The table below lists the mean nearest-neighbour distance and surface energy of 15 films with (11-20) faces, calculated with MACE-MPA-0 in MACE 0.3.16.

```
crystal	crystal structure	film	mean nearest-neighbour distance (Å)	surface energy (J/m²)
AlBN2(11-20)	P3m1	4.3 Å	1.606	1.1
InAlN2(11-20)	P3m1	6.7 Å	1.918	1.3
ZrSiC2(11-20)	P6_3mc	8.2 Å	1.919	0.7
TaMoC2(11-20)	P-6m2	5.9 Å	2.095	2.8
MoC(11-20)	WC type	5.8 Å	2.100	3.1
LaLuO3(11-20)	P3m1	7.5 Å	2.192	1.0
Y2SO2(11-20)	P-3m1	3.8 Å	2.246	1.0
CdZnS2(11-20)	R3m	3.9 Å	2.337	0.2
KNdO2(11-20)	R-3m	7.2 Å	2.371	0.8
FeNi(11-20)	WC type	5.0 Å	2.437	2.4
MgZnSe2(11-20)	P3m1	10.4 Å	2.484	0.4
NiPt(11-20)	R-3m	9.5 Å	2.563	2.1
LiRh(11-20)	WC type	7.9 Å	2.579	1.5
Hf4BiAsP2(11-20)	P-6m2	7.5 Å	2.586	1.4
AuSbTe2(11-20)	R3m	4.1 Å	2.703	0.3
```

AuSbTe2(11-20) has the largest mean nearest-neighbour distance in the table, at 2.703 Å, and AlBN2(11-20) the smallest, at 1.606 Å. The mean nearest-neighbour distance and the surface energy vary largely independently of each other across the table.